### Calculated band gaps of crystals of space group Cmc2_1

Calculated band gaps are given for 7 crystals of space group Cmc2_1, using PBE as implemented in CP2K. The structures used here come from relaxations with LDA. No calculation enters the mean atomic mass, which is fixed by the formula.

| crystal | mean atomic mass (u) | band gap (eV) |
|---|---|---|
| MnSe | 67.0 | 1.3 |
| LaTaO4 | 64.0 | 3.4 |
| Si2N2O | 20.0 | 5.2 |
| Ge2N2O | 37.9 | 2.9 |
| Ba2YGaTe5 | 119.0 | 0.3 |
| LaSbO4 | 54.1 | 2.3 |
| MgTiSnO5 | 33.9 | 3.1 |

Where the mean atomic mass is higher, the band gap is usually smaller. For LaTaO4 and Ge2N2O, the trend is reversed: 64.0 u against 37.9 u in mean atomic mass, but 3.4 eV against 2.9 eV in band gap, so the band gap of LaTaO4 is larger.